## Point defects in crystals that contain aluminium, calculated maximum gap near the Fermi level, outward shift of the neighbours, maximum shift of a host atom and maximum atomic spin moment

Using VASP with PBE, we computed the maximum gap near the Fermi level, outward shift of the neighbours, maximum shift of a host atom and maximum atomic spin moment of 12 point defects in crystals that contain aluminium. The table gives the values.

```
crystal,crystal structure,defect,max. gap near the Fermi level (eV),mean outward shift of neighbours (Å),max. shift of a host atom (Å),max. spin moment of an atom (μB)
AlGaS3,C2/m,"Ga vacancy, cell of 29 atoms",0.94,-0.047,0.7,0.30
ScAlSb2,R3m,"Al vacancy, cell of 27 atoms",0.48,-0.103,0.6,0.08
Al2AsP,P-4m2,"As vacancy, cell of 31 atoms",0.37,-0.265,0.4,0.03
AlGa2N3,P3m1,"Al vacancy (site 1 of 2), cell of 35 atoms",1.48,0.275,0.3,0.47
ScAl2Ga3N6,Cm,"Ga vacancy (site 3 of 3), cell of 35 atoms",1.87,0.233,0.2,0.46
AlF3,R-3c,"Al vacancy, cell of 31 atoms",7.19,-0.038,0.2,0.39
GaAlN2,Cm,"Al vacancy (site 1 of 3), cell of 35 atoms",1.92,0.234,0.2,0.44
ScAlN2,P-4m2,"Sc vacancy, cell of 31 atoms",1.59,0.179,0.2,0.42
MgZnAl4O8,F-43m,"Al vacancy, cell of 27 atoms",3.61,0.203,0.2,0.39
AlGa5N6,Cm,"Ga vacancy (site 4 of 5), cell of 35 atoms",1.37,0.197,0.2,0.43
ScAlO3,R3c,"Sc vacancy, cell of 39 atoms",4.18,0.175,0.2,0.40
TaAlPb2O6,P4/mmm,"O vacancy (next to 2 Ta), cell of 29 atoms",1.04,0.037,0.1,0.01
```

At the top of the range for outward shift of the neighbours was the Al vacancy in AlGa2N3 with 0.275 Å. At the bottom was the As vacancy in Al2AsP with -0.265 Å. Crystals with a larger maximum atomic spin moment mostly had a larger outward shift of the neighbours as well, though not in every case. The trend did not hold for the Ga vacancy in AlGaS3 and the O vacancy in TaAlPb2O6: the Ga vacancy in AlGaS3 had the larger maximum atomic spin moment (0.30 μB, against 0.01 μB for the O vacancy in TaAlPb2O6), but its outward shift of the neighbours, -0.047 Å, was smaller than that of the O vacancy in TaAlPb2O6, 0.037 Å. Likewise, the Sc vacancy in ScAlN2 had a larger maximum atomic spin moment than the Al vacancy in MgZnAl4O8, 0.42 μB as opposed to 0.39 μB, while the outward shift of the neighbours of the Sc vacancy in ScAlN2 was smaller than that of the Al vacancy in MgZnAl4O8, 0.179 Å as opposed to 0.203 Å.